In Quantum ESPRESSO, with LDA, the maximum atomic spin moment and density of states near the Fermi level were calculated for 9 crystals of three elements, and the table reports the results. The crystal structures had been relaxed with PBE+D3(BJ) before these calculations.

| crystal | max. spin moment of an atom (μB) | DOS within 0.2 eV of the Fermi level (states/eV per atom) |
|---|---|---|
| TaVTe4 (P2/m) | 0.83 | 0.686 |
| CrNiO4 (C2/m) | 1.50 | 0.551 |
| TaReS4 (P-6m2) | 0.00 | 0.711 |
| TiReSe4 (P-6m2) | 0.00 | 0.751 |
| TiPTe3 (R-3) | 0.02 | 0.945 |
| TiPSe3 (R-3) | 0.01 | 0.789 |
| Fe4Te3S (I4mm) | 1.70 | 0.961 |
| Fe4TeS3 (P4mm) | 0.00 | 0.646 |
| NbReS4 (P-6m2) | 0.00 | 0.711 |

The density of states near the Fermi level ranges from 0.551 states/eV per atom for CrNiO4 to 0.961 states/eV per atom for Fe4Te3S. For these crystals, knowing the maximum atomic spin moment says little about the density of states near the Fermi level. On average, the density of states near the Fermi level is 0.828 states/eV per atom for the 3 crystals that contain titanium and 0.711 states/eV per atom for the rest.